## Crystals of three elements compared by longitudinal speed of sound and Debye temperature

Here are 15 crystals of three elements with their longitudinal speed of sound and Debye temperature. The values come from PBE+D3(BJ) calculations run in VASP 6.6.1. The mean atomic mass isn't a calculated result. It follows directly from the formula.

```
crystal	structure	longitudinal speed of sound (km/s)	elastic Debye temperature (K)	mean atomic mass (u)
Au4BrCl3	Imm2	1.74	75	121.8
KNbCl6	F-43m	2.77	151	43.1
Sb4Te5Se	C2/m	3.34	207	120.4
In4SeS3	P1	3.35	217	79.3
Mg2AsI	R3m	3.42	182	62.6
BeSnS2	Cm	3.65	262	48.0
As2Te2Se	R3m	3.81	248	96.8
AlGa3Sb4	P-43m	4.22	260	90.4
SrCaH4	P4/nmm	5.63	455	22.0
SrCaH4	P4/mmm	5.64	458	22.0
Sr3MgO4	Pm-3m	6.29	491	43.9
Mg3CdO4	P-43m	6.42	432	31.2
KMgF3	cubic perovskite	6.62	550	24.1
ZnSiN2	P3m1	7.97	669	30.4
Al2PN	R3m	8.32	615	24.7
```

Crystals with a higher Debye temperature mostly have a higher longitudinal speed of sound as well, though not in every case. A case that breaks the pattern is SrCaH4 (P4/mmm). Its Debye temperature is higher than that of Mg3CdO4 (458 K vs. 432 K), and still its longitudinal speed of sound is lower, 5.64 km/s against 6.42 km/s for Mg3CdO4. The mean Debye temperature is 224 K among the 3 crystals that contain selenium and 383 K among the remaining ones.